**Gap between filled and empty levels and change in volume per atom for a set of point defects in crystals that contain zinc**

This table holds calculated gap between filled and empty levels and change in volume per atom for 9 point defects in crystals that contain zinc. The method is HSE06, the unnamed program.

\begin{tabular}{lrrrr}
\hline
crystal & crystal structure & defect & gap between filled and empty levels (eV) & change in volume (\%) \\
\hline
Zn3P2 & P4\_2/nmc & Au-doped, cell of 40 atoms & 0.00 & 0.3 \\
ZnAg2GeTe4 & I-4 & Ga-doped, cell of 32 atoms & 0.00 & -0.4 \\
ZnSiO3 & R-3 & 25\% Sn & 4.98 & 7.0 \\
ZnSiP2 & I-42d & 10\% Sn & 2.03 & 1.8 \\
ZnO & R3m & 6.25\% N & 0.00 & 0.0 \\
ZnAlPS & R3m & Ga-doped, cell of 64 atoms & 0.00 & 0.2 \\
ZnSnP2 & I-42d & 10\% In & 0.00 & 1.7 \\
Zn2PN3 & Cmc2\_1 & 25\% Sb & 3.23 & 5.8 \\
ZnCd6Se3S4 & R3m & As-doped, cell of 42 atoms & 0.00 & 0.6 \\
\hline
\end{tabular}

The change in volume per atom ranges from -0.4 % for Ga-doped ZnAg2GeTe4 to 7.0 % for ZnSiO3 with 25% Sn. In most cases, the crystals with the larger change in volume per atom also have the larger gap between filled and empty levels.